**Calculated net spin moment per atom, mean nearest-neighbour distance, degree of spin polarisation near the Fermi level and Fermi velocity for crystals that contain nickel**

Using SIESTA 5.4.2 with vdW-DF-C09, the net spin moment per atom, mean nearest-neighbour distance, degree of spin polarisation near the Fermi level and Fermi velocity were calculated for 7 crystals that contain nickel. The table below shows what came out.

| crystal | structure | net moment per atom (μB) | mean nearest-neighbour distance (Å) | degree of spin polarisation (%) | mean Fermi velocity (×10⁵ m/s) |
|---|---|---|---|---|---|
| ZnNiPt2 | P4/mmm | 0.1 | 2.63 | 0.56 | 3.32 |
| NiPt | WC type | 0.5 | 2.61 | 75.21 | 2.41 |
| NiPt | R-3m | 0.5 | 2.61 | 62.22 | 3.18 |
| Ni2Pt | Immm | 0.5 | 2.54 | 68.38 | 2.65 |
| Co2NiRh | Pmm2 | 1.2 | 2.49 | 31.88 | 2.62 |
| MnAlNi2 | Heusler | 1.0 | 2.48 | 32.14 | 4.18 |
| Co2NiPd | Pmm2 | 1.1 | 2.48 | 71.77 | 2.79 |

Comparing any two crystals in the table, the one with the larger mean nearest-neighbour distance will usually have the smaller net spin moment per atom. This is a general pattern rather than a rule without exceptions. One exception is given by Co2NiRh and MnAlNi2, with values of mean nearest-neighbour distance of 2.49 Å and 2.48 Å and values of net spin moment per atom of 1.2 μB and 1.0 μB. Here the crystal with the larger mean nearest-neighbour distance, Co2NiRh, has the larger net spin moment per atom.